Crystals of space group Pmn2_1: minimum direct gaps

This table gives minimum direct gaps for 9 crystals of space group Pmn2_1. Calculations done in the unnamed code at the HSE06 level. Before these runs, all structures were relaxed with PBEsol. Not computed: mean atomic mass. It is fixed by the formula.

| crystal | minimum direct gap (eV) | mean atomic mass (u) |
|---|---|---|
| HfWO5 | 2.208 | 63.19 |
| CsRbPb2I6 | 3.200 | 139.42 |
| CsRbPb2Br6 | 3.779 | 111.22 |
| BaCaH4 | 4.085 | 30.24 |
| CsRbPb2Cl6 | 4.440 | 84.55 |
| SrCaH4 | 4.832 | 21.96 |
| Li3VO4 | 5.770 | 16.97 |
| Li3TaO4 | 7.239 | 33.22 |
| Li3PO4 | 8.056 | 14.47 |

Minimum direct gap runs from 2.208 eV for HfWO5 up to 8.056 eV for Li3PO4. Where the mean atomic mass is higher, the minimum direct gap is mostly smaller. Not all pairs follow. For CsRbPb2Br6, mean atomic mass is 111.22 u and minimum direct gap is 3.779 eV. For HfWO5, mean atomic mass is 63.19 u and minimum direct gap is 2.208 eV. So the higher mean atomic mass comes with the larger minimum direct gap here. A further exception is Li3TaO4 versus SrCaH4. Li3TaO4 has mean atomic mass 33.22 u and minimum direct gap 7.239 eV. SrCaH4 has mean atomic mass 21.96 u and minimum direct gap 4.832 eV. The higher mean atomic mass goes with the larger minimum direct gap here too. Of these crystals, 3 contain lithium. Their minimum direct gaps average 7.022 eV, against 3.757 eV for the others. Series with one element swapped down its group: CsRbPb2Cl6 4.440 eV, CsRbPb2Br6 3.779 eV, CsRbPb2I6 3.200 eV. Each step lowers minimum direct gap.